Computed formation energy, band gap and lattice parameter a of crystals of space group I4/mmm that contain oxygen

The table below lists the formation energy, band gap and lattice parameter a of 6 crystals of space group I4/mmm that contain oxygen. All values were calculated with r2SCAN+D3(BJ) in the unnamed plane-wave code.

| crystal | formation energy (eV/atom) | band gap (eV) | a (Å) |
|---|---|---|---|
| Na2La2Zr3O10 | -3.350 | 3.86 | 4.04 |
| Ba2HfO4 | -3.473 | 3.83 | 4.15 |
| Na2La2Si3O10 | -3.013 | 3.40 | 3.52 |
| Na2La2Sn3O10 | -2.390 | 2.62 | 3.97 |
| Na2La2Ti3O10 | -3.333 | 2.59 | 3.83 |
| Ca2CuBr2O2 | -2.262 | 0.00 | 3.84 |

The band gap ranges from 0.00 eV for Ca2CuBr2O2 to 3.86 eV for Na2La2Zr3O10. Broadly, the formation energy moves against the band gap: a larger band gap mostly goes with a lower formation energy.

Na2La2Zr3O10 and Ba2HfO4 show an exception. The band gap is larger for Na2La2Zr3O10 (3.86 eV, against 3.83 eV for Ba2HfO4), yet the formation energy of Na2La2Zr3O10 is higher: -3.350 eV/atom against -3.473 eV/atom. Na2La2Sn3O10 and Na2La2Ti3O10 have nearly the same band gap (2.62 eV and 2.59 eV), but clearly different formation energies: -2.390 eV/atom and -3.333 eV/atom.